The table below lists the density and volume per atom of 9 crystals that contain oxygen, which I calculated with CHGNet 0.3.0 in the chgnet package. The column with the mean atomic mass comes from the formula alone.

```
crystal           mean atomic mass (u)  density (g/cm³)  volume per atom (Å³)
Ti2ZnNiO6 (R3)                    31.6             4.98                 10.53
MgZnO2 (R-3m)                     30.4             5.11                  9.89
ZrHfTi2O8 (C2/m)                  41.1             5.78                 11.82
SrMnInO4 (I4mm)                   45.9             5.84                 13.04
NaLaZr2O6 (Pmma)                  44.0             5.26                 13.89
La2TiZnO6 (R-3)                   48.7             6.42                 12.61
SrCu2O3 (Cmmm)                    43.8             5.38                 13.52
MgCu2O3 (Pmmn)                    33.2             5.33                 10.35
HfTiO4 (Pc)                       48.4             7.25                 11.08
```

The density ranges from 4.98 g/cm³ for Ti2ZnNiO6 to 7.25 g/cm³ for HfTiO4. Density and mean atomic mass broadly move together. Most crystals with a higher density also have a higher mean atomic mass.

Not every crystal fits. Compared with NaLaZr2O6, ZrHfTi2O8 has a higher density (5.78 g/cm³ versus 5.26 g/cm³) but a lower mean atomic mass (41.1 u versus 44.0 u). NaLaZr2O6 is the less dense of the two even though its atoms are heavier. The reason is its volume per atom, which is 13.89 Å³ for NaLaZr2O6 and 11.82 Å³ for ZrHfTi2O8. A close match in density does not mean a close match in mean atomic mass. NaLaZr2O6 (5.26 g/cm³) and MgCu2O3 (5.33 g/cm³) show this, with mean atomic masses of 44.0 u and 33.2 u.